Numerical results for point defects in crystals that contain tungsten: change in volume per atom, substitution energy and distance to the site's neighbours

This table contains 15 point defects in crystals that contain tungsten. For each, the change in volume per atom, substitution energy and distance to the site's neighbours were calculated with PET-OMat-S in UPET 0.3.1.

| crystal | crystal structure | defect | change in volume (%) | substitution energy (eV) | mean distance to neighbours (Å) |
|---|---|---|---|---|---|
| WMoSi3Ge | P4mm | Sb-doped, cell of 24 atoms | 2.297 | 1.5 | 2.7599 |
| W | bcc | Re-doped, cell of 32 atoms | -0.206 | 0.1 | 2.7553 |
| W2MoSi4Ge2 | Cm | Sb-doped, cell of 27 atoms | 2.000 | 1.5 | 2.7460 |
| W3Si5Ge | Cm | In-doped, cell of 27 atoms | 2.484 | 2.3 | 2.7400 |
| WSi2 | I4/mmm | Ca-doped, cell of 27 atoms | 3.155 | 3.5 | 2.7379 |
| W4Si7Ge | Amm2 | Ga-doped, cell of 24 atoms | 0.759 | 0.6 | 2.6739 |
| TaW3Si8 | I4/mmm | Ga-doped, cell of 24 atoms | 0.785 | 0.7 | 2.6715 |
| Co3W | P6_3/mmc | Nb-doped, cell of 24 atoms | 0.741 | -0.3 | 2.5766 |
| TaWMo3P5 | P3m1 | As-doped, cell of 40 atoms | 0.564 | 0.9 | 2.5561 |
| Hf3Al2WC2 | P3m1 | P-doped, cell of 32 atoms | 2.852 | 0.8 | 2.3941 |
| WC | WC type | P-doped, cell of 36 atoms | 2.268 | 1.5 | 2.3228 |
| Hf2TaWC3 | R3m | Zr-doped, cell of 28 atoms | 1.107 | -0.2 | 2.2946 |
| W3Mo2N5 | Cm | Ta-doped, cell of 30 atoms | 0.435 | -2.1 | 2.2047 |
| NbWSi2C4 | P3m1 | N-doped, cell of 32 atoms | -0.588 | -1.5 | 2.0219 |
| WB2 | P6_3/mmc | P-doped, cell of 48 atoms | 1.367 | 1.6 | 2.0114 |

Crystals with a higher substitution energy tend to have a larger change in volume per atom. The tendency does not hold for P-doped WB2 compared with P-doped Hf3Al2WC2. Although the substitution energy of P-doped WB2 is higher, at 1.6 eV against 0.8 eV, its change in volume per atom of 1.367 % is smaller than the 2.852 % of P-doped Hf3Al2WC2. The substitution energy ranges from -2.1 eV for Ta-doped W3Mo2N5 to 3.5 eV for Ca-doped WSi2. Each defect is neutral, and its energy assumes that atoms are exchanged with the pure elements.